# Calculated formation energy and mean nearest-neighbour distance of crystals that contain nitrogen

We calculated the formation energy and mean nearest-neighbour distance of 12 crystals that contain nitrogen with PBE, using GPAW 26.7.0, and collect the results here.

```
crystal            formation energy (eV/atom)  mean nearest-neighbour distance (Å)
YSc2N3 (Cmcm)                          −1.786                                 2.25
Zr2SN2 (P-3m1)                         −1.722                                 2.27
HfTiNbN3 (P3m1)                        −1.451                                 2.19
YAlN2 (R3m)                            −1.134                                 2.00
HfTa2Nb4N7 (C2/m)                      −1.089                                 2.18
Hf2SeN (Pmm2)                          −1.065                                 2.45
HfCr2N3 (I4/mmm)                       −0.807                                 2.06
Al3WN4 (P-6m2)                         −0.630                                 2.07
Cs4NF (C2/m)                           −0.550                                 2.94
InB3N4 (P-43m)                         −0.137                                 1.72
Na4IN (P-6m2)                           0.035                                 2.74
In4SbN3 (Pmm2)                          0.244                                 2.28
```

In this table there is no clear relation between the mean nearest-neighbour distance and the formation energy.